### Band gaps for a set of crystals that contain lead

For this exercise I calculated the band gaps of 11 crystals that contain lead with r2SCAN, running VASP, and collected the results in the table below. All calculations start from structures relaxed with another method, r2SCAN+D3(BJ). The mean atomic mass column is taken from the formula, not from the calculations.

```
crystal,structure,band gap (eV),mean atomic mass (u)
PbO,Pbcm,2.43,112
PbF4,C2/c,1.94,57
SnPbI6,R3,0.96,136
SnPbP2,P3m1,0.85,97
GeSn2Pb3P6,P31m,0.82,93
Ge2SnPb3P6,P31m,0.62,89
SnPbAs2,R3m,0.53,119
GePbP2,P3m1,0.42,85
SiPbAs2,R3m,0.21,96
HgPbF6,P4/mmm,0.00,65
HgPbS2,P3m1,0.00,118
```

In this table, band gap and mean atomic mass are not related in any clear way.